Below, the table shows the band gaps of 10 crystals of three elements, as we calculate them with WC in ABINIT. The crystal structures come from an earlier relaxation with PBE. We obtain the mean atomic mass from the formula, not from the calculations.

| crystal | band gap (eV) | mean atomic mass (u) |
|---|---|---|
| HfTiO4 (Pc) | 2.843 | 48.39 |
| NaCu4O4 (P-3m1) | 0.000 | 37.91 |
| Hf2SnC (P6_3/mmc) | 0.000 | 121.93 |
| NbGaO4 (Cmmm) | 1.547 | 37.77 |
| Nb2CN (P4/mmm) | 0.000 | 52.96 |
| NaCu4S4 (P-3m1) | 0.000 | 45.05 |
| Cd2TeSe (P4/mmm) | 0.000 | 107.85 |
| AlIn3N4 (C2/m) | 0.359 | 53.43 |
| LaYCl6 (P-6) | 3.851 | 55.06 |
| BaClF (P4/nmm) | 5.320 | 63.93 |

We find no clear connection between the mean atomic mass and the band gap of these crystals.